# Crystals of three elements: band gaps

For 10 crystals of three elements I have put together the band gaps below. None of these numbers are measured. They come from rev-vdW-DF2 calculations run in VASP 6.6.1. Before these calculations, the structures were relaxed with rVV10, which is a different method from the one used for the values here. The mean atomic mass is not a result of the calculations. It follows directly from the formula.

```
crystal   structure  mean atomic mass (u)  band gap (eV)
Sc2PbTe4       R-3m                115.36          0.600
Mo3Te5Se         R3                111.65          0.235
Ga2GeTe4        R3m                103.21          0.000
SnPb3O4        I4mm                100.54          0.976
Sc2GeTe4        R3m                 96.13          0.000
Lu2Ge2O5      P-3m1                 63.91          0.800
GeSnS2       Pmc2_1                 63.86          1.039
Ta2Si4C5       R-3m                 48.57          0.000
WMoO6            Pm                 46.97          1.428
InBN2         P-6m2                 38.41          0.000
```

I could not find any clear connection between the mean atomic mass and the band gap in these crystals. The 3 crystals that contain oxygen have a mean band gap of 1.068 eV, the others one of 0.268 eV.